The table below lists the distance to the site's neighbours and change in volume per atom of 16 point defects in crystals that contain silicon, all calculated with PBEsol in VASP.

\begin{tabular}{lrrrr}
\hline
crystal & crystal structure & defect & mean distance to neighbours (Å) & change in volume (\%) \\
\hline
VCoSi & I-4m2 & 25\% Ni, −1\% biaxial strain in the (001) plane & 2.3294 & 0.418 \\
Si5Ge2C3 & Cm & 16.7\% B & 1.9944 & 1.943 \\
Ti2WSi6 & C222 & Mg-doped, cell of 36 atoms & 2.7017 & 0.869 \\
Li2TiSiO5 & P4/nmm & Bi-doped, cell of 36 atoms & 2.0634 & 4.480 \\
Si3N4 & P6\_3/m & Sb-doped, cell of 28 atoms & 2.0396 & 4.166 \\
BaSi2 & P4\_332 & Sr-doped, cell of 24 atoms & 3.3111 & -0.898 \\
Si3Ge3C2 & P3m1 & Ga-doped, cell of 32 atoms & 2.1233 & 1.522 \\
TiPt6Si2 & P-6 & Zn-doped, cell of 27 atoms & 2.6625 & -0.007 \\
ZrSiS & P4/nmm & Se-doped, cell of 24 atoms & 2.7254 & 1.110 \\
Si6SnC7 & R3m & 14.3\% P & 2.2108 & 7.781 \\
NaSi2N3 & Cmc2\_1 & 25\% Cd & 2.6047 & 1.510 \\
Mg2Si & antifluorite & In-doped, cell of 24 atoms & 2.7593 & 0.434 \\
Si10GeSn & Cm & 3.33\% P & 2.3462 & -0.573 \\
Si5Ge2SnC2 & R3m & 16.7\% B & 2.1316 & 1.201 \\
Si7Sn3 & I-4m2 & 6.67\% Al & 2.6096 & -0.619 \\
NiRuSi2 & P2\_1 & Zn-doped, −2\% biaxial strain in the (001) plane, cell of 32 atoms & 2.6420 & 0.843 \\
\hline
\end{tabular}

- By and large, the larger the distance to the site's neighbours, the smaller the change in volume per atom.
- Se-doped ZrSiS and Si10GeSn with 3.33% P go against this tendency. Se-doped ZrSiS has the larger distance to the site's neighbours (2.7254 Å against 2.3462 Å), yet its change in volume per atom is larger than that of Si10GeSn with 3.33% P: 1.110 % compared with -0.573 %.
- Also at odds with the tendency are In-doped Mg2Si and Si7Sn3 with 6.67% Al. Of the two, In-doped Mg2Si has the larger distance to the site's neighbours, at 2.7593 Å against 2.6096 Å for Si7Sn3 with 6.67% Al, and yet its change in volume per atom of 0.434 % is larger than the -0.619 % of Si7Sn3 with 6.67% Al.
- For change in volume per atom, the 4 crystals that contain carbon average 3.112 %, against 0.978 % for the others.
- Looking at change in volume per atom alone, Si6SnC7 with 14.3% P leads with 7.781 %, and Sr-doped BaSi2 trails with -0.898 %.